### Calculated values of defect formation energy and maximum shift of a host atom for oxygen interstitials

We calculated the defect formation energy and maximum shift of a host atom of 17 oxygen interstitials with MACE-MPA-0, using MACE 0.3.16, and collect the results in the table below.

<table>
<tr><th>crystal</th><th>crystal structure</th><th>defect</th><th>defect formation energy (eV)</th><th>max. shift of a host atom (Å)</th></tr>
<tr><td>Ba3ZrTi2O9</td><td>P-3m1</td><td>O interstitial, cell of 31 atoms</td><td>3.99</td><td>0.3</td></tr>
<tr><td>GeSn3O8</td><td>Immm</td><td>O interstitial, cell of 25 atoms</td><td>2.31</td><td>0.7</td></tr>
<tr><td>TaNbC2</td><td>R-3m</td><td>O interstitial, cell of 33 atoms</td><td>2.23</td><td>0.3</td></tr>
<tr><td>Zr2HfSiO8</td><td>I-4</td><td>O interstitial, cell of 25 atoms</td><td>2.03</td><td>0.4</td></tr>
<tr><td>ZrTa4C5</td><td>C2/m</td><td>O interstitial, cell of 31 atoms</td><td>1.79</td><td>0.4</td></tr>
<tr><td>Zn3AlInO6</td><td>R3m</td><td>O interstitial, cell of 34 atoms</td><td>1.53</td><td>0.8</td></tr>
<tr><td>InPt5P</td><td>P4/mmm</td><td>O interstitial, cell of 29 atoms</td><td>1.21</td><td>0.5</td></tr>
<tr><td>HfNbCN</td><td>R3m</td><td>O interstitial, cell of 29 atoms</td><td>0.09</td><td>0.3</td></tr>
<tr><td>Cu</td><td>fcc</td><td>O interstitial, cell of 28 atoms</td><td>0.03</td><td>0.2</td></tr>
<tr><td>LaYO3</td><td>P3m1</td><td>O interstitial, cell of 31 atoms</td><td>-0.02</td><td>0.7</td></tr>
<tr><td>PtSnS4</td><td>Imma</td><td>O interstitial, cell of 25 atoms</td><td>-0.84</td><td>0.6</td></tr>
<tr><td>GeTe</td><td>R3m</td><td>O interstitial, cell of 33 atoms</td><td>-0.85</td><td>0.4</td></tr>
<tr><td>Al2CS</td><td>R3m</td><td>O interstitial, cell of 29 atoms</td><td>-1.42</td><td>0.6</td></tr>
<tr><td>Al2PN</td><td>R-3m</td><td>O interstitial, cell of 29 atoms</td><td>-2.58</td><td>0.7</td></tr>
<tr><td>Al5Cu</td><td>P-3m1</td><td>O interstitial, cell of 25 atoms</td><td>-3.92</td><td>0.1</td></tr>
<tr><td>LaGa2</td><td>P6/mmm</td><td>O interstitial, cell of 25 atoms</td><td>-3.98</td><td>0.5</td></tr>
<tr><td>Zr2N</td><td>P4_2/mnm</td><td>O interstitial, cell of 25 atoms</td><td>-4.49</td><td>0.2</td></tr>
</table>

The defect formation energy does not follow the maximum shift of a host atom in any clear way across the table. Separating the 5 crystals that contain oxygen from the rest gives mean values of the defect formation energy of 1.97 eV and -1.06 eV, respectively. Each defect is neutral, and its energy is stated for atoms exchanged with the pure elements.